Worked example: mean nearest-neighbour distance and formation energy of crystals that contain zinc

Using PBE as implemented in GPAW, the mean nearest-neighbour distance and formation energy were calculated for 11 crystals that contain zinc. The results are shown below.

```
crystal      structure  mean nearest-neighbour distance (Å)  formation energy (eV/atom)
ZnAlPb            P4mm                                2.802                      0.2167
ZnBi              Pbca                                2.741                      0.0999
Zn2TeSe           Amm2                                2.562                     -0.3110
Sr2ZnPdSi6          Cm                                2.634                     -0.3583
ZnCuS2           P-4m2                                2.301                     -0.4569
SrZnPt            Ima2                                2.760                     -0.5550
ZnCdSeO     I2_12_12_1                                2.201                     -0.8635
Zn2PbO4         spinel                                2.116                     -1.1102
Mg3ZnS4           Cmmm                                2.587                     -1.2038
Zn3CdO4           P3m1                                2.014                     -1.2827
ZrTiZn2O6         C2/m                                1.959                     -2.4314
```

As a rule, the formation energy and the mean nearest-neighbour distance rise together here, although the rule need not hold for every pair. Not every pair follows this. Although Zn2TeSe has a higher formation energy than SrZnPt (-0.3110 eV/atom against -0.5550 eV/atom), its mean nearest-neighbour distance is smaller (2.562 Å against 2.760 Å). Likewise, ZnCuS2 and Mg3ZnS4 do not follow the tendency. For ZnCuS2 we find a formation energy of -0.4569 eV/atom and a mean nearest-neighbour distance of 2.301 Å, for Mg3ZnS4 a formation energy of -1.2038 eV/atom and a mean nearest-neighbour distance of 2.587 Å. So ZnCuS2 has the higher formation energy, while its mean nearest-neighbour distance is smaller. Of the crystals in the table, ZnAlPb has the largest mean nearest-neighbour distance, 2.802 Å, and ZrTiZn2O6 the smallest, 1.959 Å.